## Point defects in crystals that contain oxygen: distance to the site's neighbours and change in volume per atom

This table holds calculated distance to the site's neighbours and change in volume per atom of 6 point defects in crystals that contain oxygen. Method: PBE, program: GPAW.

```
crystal      crystal structure                      defect  mean distance to neighbours (Å)  change in volume (%)
Ba3Sr3Pb2O2              P-4m2                    16.7% Ca                           2.5243                  -1.1
Ca3SiO5                    R3m  Na-doped, cell of 27 atoms                           2.5024                  -0.9
Al3BiO6                     R3  Sn-doped, cell of 40 atoms                           2.3000                  -0.7
Ta2O5                     Cmmm  Nb-doped, cell of 28 atoms                           2.0100                  -0.2
NaNbO3                     R3c  Hf-doped, cell of 30 atoms                           2.0333                   1.6
GeSnO4                    Cmmm  Sb-doped, cell of 24 atoms                           2.0515                   4.9
```

Where the distance to the site's neighbours is larger, the change in volume per atom is usually smaller. Compare Sb-doped GeSnO4 and Nb-doped Ta2O5: the distance to the site's neighbours is larger for Sb-doped GeSnO4 (2.0515 Å, against 2.0100 Å), but the change in volume per atom is larger (4.9 %, against -0.2 %). The largest change in volume per atom belongs to Sb-doped GeSnO4 (4.9 %), the smallest to Ba3Sr3Pb2O2 with 16.7% Ca (-1.1 %). For Hf-doped NaNbO3 and Sb-doped GeSnO4 the distance to the site's neighbours is close, 2.0333 Å and 2.0515 Å, while the change in volume per atom is clearly apart, 1.6 % and 4.9 %.